We calculated the band gaps of 13 crystals that contain germanium. The method was vdW-DF-C09, and the program was SIESTA. The results are in the table. A prior relaxation with r2SCAN supplied the crystal structures. The mean atomic mass in the table followed directly from each formula.

```
crystal         structure  band gap (eV)  mean atomic mass (u)
MgZnSiGeO6             Cc            3.3                    29
Si4GeSn3             Cmm2            0.0                    68
Si2GeSnO8              P1            3.2                    31
Mg2SiGeO6              Cc            3.4                    25
TiTaGe             I4/mmm            0.0                   100
Hf5GeN8              R-3m            0.5                    77
Pd7Si2Ge2            P3m1            0.0                    86
Ge3N4               Fd-3m            2.1                    39
Si7Ge                Amm2            0.4                    34
NiPtSiGe           Pmn2_1            0.0                    89
Ni2GeO4F2            Pnma            0.0                    32
HfGe2N4            spinel            2.3                    54
MgZn3Si2Ge2O12         P1            3.1                    31
```

The mean band gap was 3.3 eV for the 3 crystals that contain magnesium. It was 0.8 eV for all other crystals. Band gap and mean atomic mass tended to move in opposite directions. A larger band gap usually came with a lower mean atomic mass. The tendency failed for Hf5GeN8 and Ni2GeO4F2. Hf5GeN8 had a larger band gap (0.5 eV against 0.0 eV). But its mean atomic mass of 77 u was higher than the 32 u of Ni2GeO4F2. Not all of these crystals are known to be makeable. Some exist only as calculations.